Results for point defects in crystals that contain oxygen: maximum atomic spin moment and gap between filled and empty levels

The following table gives calculated values of the maximum atomic spin moment and gap between filled and empty levels for 13 point defects in crystals that contain oxygen. All calculations were carried out with LDA in CP2K 2026.2. The atomic positions and cells had been relaxed with r2SCAN before the present calculations were made.

| crystal | crystal structure | defect | max. spin moment of an atom (μB) | gap between filled and empty levels (eV) |
|---|---|---|---|---|
| Mg5ZnO6 | Cmmm | Mg vacancy (site 3 of 3), cell of 23 atoms | 0.0 | 0.000 |
| TiAl2O5 | Cmcm | Cd-doped, cell of 48 atoms | 0.2 | 0.199 |
| NaTi2BiO6 | R3 | Bi-on-Na antisite, cell of 40 atoms | 0.0 | 0.000 |
| MgZnO2 | Pm | N-doped, cell of 32 atoms | 0.8 | 0.092 |
| MgMoO4 | C2/m | Cu-doped, cell of 24 atoms | 0.6 | 0.397 |
| LaGaO3 | R-3c | Cd-doped, cell of 30 atoms | 0.1 | 0.000 |
| AlGa2InO6 | R3 | Pb-doped, cell of 40 atoms | 0.4 | 0.000 |
| ZrGeO4 | P4/nbm | Bi-doped, cell of 24 atoms | 0.3 | 0.000 |
| BiVO4 | I4_1/a | 3.12% Cl | 1.0 | 0.268 |
| MgZnCdO3 | Cm | 16.7% Ag | 0.3 | 0.083 |
| Ga2O3 | C2/m | 12.5% Ni | 0.7 | 0.127 |
| MgO2 | Pa-3 | B-doped, cell of 48 atoms | 0.2 | 0.000 |
| MgV2O6 | C2/m | Mg-on-V antisite, cell of 27 atoms | 0.5 | 0.839 |

In most cases, a crystal with a larger gap between filled and empty levels than another also had a larger maximum atomic spin moment. One exception was Cd-doped TiAl2O5: its gap between filled and empty levels was larger than that of Pb-doped AlGa2InO6 (0.199 eV against 0.000 eV), yet its maximum atomic spin moment, 0.2 μB, was smaller than the 0.4 μB of Pb-doped AlGa2InO6.